## Minimum direct gaps of crystals that contain gallium

SIESTA calculations with PBE gave the minimum direct gaps of the 12 crystals that contain gallium in the table. All crystal structures had been relaxed with PBEsol before these calculations. The mean atomic mass is given by the formula rather than calculated.

| crystal | minimum direct gap (eV) | mean atomic mass (u) |
|---|---|---|
| Ga5Sb2As3 (Cm) | 0.2 | 82 |
| La4GaCuO8 (C2/m) | 0.5 | 58 |
| Ga2InP3 (Imm2) | 1.5 | 58 |
| GaInN2 (R3m) | 0.3 | 53 |
| AlGaIn2N4 (P3m1) | 0.6 | 48 |
| GaInCu2O4 (P-3m1) | 1.0 | 47 |
| Sc3GaIn2N6 (P3m1) | 1.2 | 43 |
| Ga3InO6 (Cm) | 1.8 | 42 |
| SrZrGa2O6 (R32) | 3.3 | 41 |
| Sc3GaN4 (P-3m1) | 1.5 | 33 |
| Zn2Al3GaO8 (R-3m) | 3.8 | 29 |
| GaAl3N4 (P3m1) | 3.5 | 26 |

The minimum direct gap is largest for Zn2Al3GaO8 (3.8 eV) and smallest for Ga5Sb2As3 (0.2 eV). Crystals with a larger minimum direct gap tend to have a lower mean atomic mass. Not every pair fits. Although the minimum direct gap of Ga2InP3 is larger than that of AlGaIn2N4 (1.5 eV, 0.6 eV), its mean atomic mass, 58 u, is higher than the 48 u of AlGaIn2N4.